The density of states near the Fermi level and mean nearest-neighbour distance listed here for 7 films that contain tungsten are calculated values (PBEsol, VASP 6.6.1).

| crystal | crystal structure | film | DOS within 0.2 eV of the Fermi level (states/eV per atom) | mean nearest-neighbour distance (Å) |
|---|---|---|---|---|
| WSO(100) | Cmmm | 6.9 Å | 0.77 | 2.0537 |
| W2MoSi6(110) | I4/mmm | 4.5 Å | 0.69 | 2.5213 |
| WMoSi4(110) | P4/mmm | 6.8 Å | 0.66 | 2.5430 |
| TiWO4(100) | I-4m2 | 5.9 Å | 0.45 | 1.8680 |
| Ta2WN3(10-10) | – | 9 Å, N at the surface | 0.44 | 2.0135 |
| IrWO5(010) | Amm2 | 3.9 Å | 0.26 | 1.8672 |
| WO2(001) | rutile | 6.7 Å | 0.16 | 1.9295 |

The density of states near the Fermi level is highest for WSO(100) (0.77 states/eV per atom) and lowest for WO2(001) (0.16 states/eV per atom). On the whole, the density of states near the Fermi level is higher for crystals whose mean nearest-neighbour distance is larger. An exception: WMoSi4(110) has a larger mean nearest-neighbour distance than WSO(100) (2.5430 Å against 2.0537 Å), yet its density of states near the Fermi level is lower (0.66 states/eV per atom against 0.77 states/eV per atom).